The following table gives calculated density of states near the Fermi level, lattice parameter a, Fermi velocity and product of resistivity and mean free path for 7 crystals of the CsCl type. The calculations used r2SCAN and were carried out with the unnamed code.

```
crystal,DOS within 0.2 eV of the Fermi level (states/eV per atom),a (Å),mean Fermi velocity (×10⁵ m/s),resistivity × mean free path (×10⁻¹⁶ Ω m²)
CaLi,0.83,4.0046,6.15,11.06
BePd,0.39,2.8127,6.29,7.81
VMo,0.68,3.0570,6.68,6.18
LuAg,0.54,3.5374,6.54,11.45
MgPd,0.41,3.1568,8.36,8.06
WSi,1.06,3.0363,4.83,4.52
LaAg,0.85,3.8161,5.29,12.29
```

CaLi shows the largest lattice parameter a in the set, 4.0046 Å, while BePd shows the smallest, 2.8127 Å. A larger lattice parameter a goes, for most of the crystals, with a larger product of resistivity and mean free path. One case that departs from this is CaLi, whose lattice parameter a of 4.0046 Å exceeds the 3.5374 Å of LuAg, while its product of resistivity and mean free path of 11.06 ×10⁻¹⁶ Ω m² is smaller than the 11.45 ×10⁻¹⁶ Ω m² of LuAg.